This data set lists the change in volume per atom, distance to the site's neighbours and substitution energy of 7 point defects in crystals that contain phosphorus, all calculated with PBE in VASP 6.6.1.

```
crystal     crystal structure                                                               defect  change in volume (%)  mean distance to neighbours (Å)  substitution energy (eV)
InP               zinc blende                                           Ga-doped, cell of 32 atoms                -1.422                            2.424                    -0.246
Al2PN                    P3m1                                           Ge-doped, cell of 36 atoms                 1.821                            2.452                     2.162
GaP                       R3m  Cd-doped, +1.6% biaxial strain in the (111) plane, cell of 32 atoms                 0.522                            2.536                     1.366
Al2AsP                  P-3m1                                           Be-doped, cell of 48 atoms                -0.813                            2.553                     1.205
Al7As4P3                   C2                                           Mg-doped, cell of 28 atoms                 1.153                            2.555                     1.030
MoP                   WC type                                           Te-doped, cell of 36 atoms                 2.213                            2.609                     3.082
GaIn3As2P2              P-4m2                                           Sn-doped, cell of 32 atoms                 2.192                            2.694                     0.909
```

The distance to the site's neighbours ranges from 2.424 Å for Ga-doped InP to 2.694 Å for Sn-doped GaIn3As2P2. As a general tendency, the distance to the site's neighbours is larger where the change in volume per atom is larger.

Not every pair follows the trend. Ge-doped Al2PN, whose change in volume per atom is larger than that of Be-doped Al2AsP (1.821 % versus -0.813 %), has a distance to the site's neighbours of 2.452 Å, which is smaller than the 2.553 Å found for Be-doped Al2AsP. If the table is split into the 3 crystals that contain arsenic and the rest, the mean distance to the site's neighbours is 2.601 Å for the first group and 2.505 Å for the second. All defects are treated as neutral. Their energies refer to atoms exchanged with the pure elements.